Here the calculated densities of states near the Fermi level are shown for 9 crystals of two elements. The values come from PW91 calculations carried out in FLEUR. The calculations start from structures that were relaxed earlier with PBEsol. The mean atomic mass follows from the formula of each crystal, so it is known before any calculation is run.

| crystal | DOS within 0.2 eV of the Fermi level (states/eV per atom) | mean atomic mass (u) |
|---|---|---|
| FeB4 (Pnnm) | 0.313 | 19.82 |
| Al2Ga (C2/c) | 0.382 | 41.23 |
| Cs3Bi2 (C2/c) | 1.182 | 163.34 |
| TiAl (P4/mmm) | 0.872 | 37.42 |
| FeGe (P6/mmm) | 0.759 | 64.24 |
| IrRu (P4/mmm) | 0.887 | 146.64 |
| Li3Ag (P6_3/mmc) | 0.363 | 32.17 |
| GaFe3 (P6_3/mmc) | 0.719 | 59.31 |
| V3Si (Pm-3n) | 1.499 | 45.23 |

In this table, a higher mean atomic mass mostly goes along with a higher density of states near the Fermi level. This does not hold for FeGe and V3Si. Although FeGe has the higher mean atomic mass of the two (64.24 u against 45.23 u), its density of states near the Fermi level is lower, at 0.759 states/eV per atom against 1.499 states/eV per atom. Another case that does not follow the tendency is GaFe3 compared with TiAl. With 59.31 u, GaFe3 has the higher mean atomic mass of the two, against 37.42 u for TiAl, but its density of states near the Fermi level of 0.719 states/eV per atom is lower than the 0.872 states/eV per atom found for TiAl. The two ends of the density of states near the Fermi level column are V3Si, whose value of 1.499 states/eV per atom is the highest, and FeB4, whose value of 0.313 states/eV per atom is the lowest.